**Point defects in crystals that contain copper: distance to the site's neighbours and change in volume per atom**

This table lists 12 point defects in crystals that contain copper. For each one it gives the distance to the site's neighbours and change in volume per atom. All values were calculated with MACE-MPA-0 in MACE.

\begin{tabular}{lrrrr}
\hline
crystal & crystal structure & defect & mean distance to neighbours (Å) & change in volume (\%) \\
\hline
CuAg2Sn & Pmm2 & 6.25\% Au & 2.9350 & 0.4 \\
Ti3Ta3Cu2Ru4 & P-3m1 & 16.7\% Sc & 2.9111 & 1.1 \\
Ti2AlCu & Cmmm & 6.25\% Zr & 2.8543 & 1.3 \\
Ni4CuAgSn2 & R-3m & 25\% Co, +1.6\% biaxial strain in the (0001) plane & 2.8105 & 0.0 \\
Al4CoCu2Ir & Cmm2 & Ni-doped, cell of 32 atoms & 2.7451 & 0.2 \\
CuAsS & Pnma & Pb-doped, cell of 48 atoms & 2.7408 & 1.1 \\
Al3Cu5 & C2/m & Fe-doped, cell of 24 atoms & 2.6330 & 0.0 \\
LiCuPd2 & Heusler & Fe-doped, cell of 32 atoms & 2.6189 & -0.6 \\
CoCu4 & C2/m & 12.5\% Ni & 2.5408 & -1.0 \\
In2Cu2SeS3 & C2 & Zn-doped, cell of 32 atoms & 2.4140 & 0.8 \\
VCu3Se4 & P-43m & 6.25\% As & 2.3914 & -0.1 \\
CoCuO4 & Cmmm & Au-doped, cell of 24 atoms & 2.0240 & 3.8 \\
\hline
\end{tabular}

What about the distance to the site's neighbours and the change in volume per atom? In this table I don't see a clear link between them.